**Calculated surface energy, electron affinity and band gap for films that contain indium**

The data cover 10 films that contain indium. For each one the table gives the surface energy, electron affinity and band gap. We calculated them with PBEsol, using VASP.

```
crystal           crystal structure    film  surface energy (J/m²)  electron affinity (eV)  band gap (eV)
Al2InSbAs2(100)                Imm2   4.2 Å                    0.5                   3.853            1.4
InCu3O2(100)                     P2   4.5 Å                    0.6                   4.807            0.2
GaInCu2O4(10-10)              P-3m1   5.4 Å                    0.6                   4.640            0.6
AlGa2In2As5(010)                 Cm   6.2 Å                    0.7                   4.745            0.4
AlIn2AsP2(11-20)               P3m1   6.1 Å                    0.7                   4.784            0.5
AlIn2P3(11-20)                 P3m1   6.1 Å                    0.8                   4.817            0.6
In2O3(100)                     C2/m  17.4 Å                    0.9                   5.686            0.7
AlGaIn2N4(11-20)                R3m   6.7 Å                    1.5                   4.491            0.9
Y2ScInN4(11-20)                 R3m   5.0 Å                    2.4                   2.969            0.6
Al5InN6(010)                   C2/m  13.3 Å                    3.4                   4.054            0.4
```

The band gap does not follow the electron affinity in any clear way in these data. The largest band gap belongs to Al2InSbAs2(100) (1.4 eV). The smallest band gap belongs to InCu3O2(100) (0.2 eV).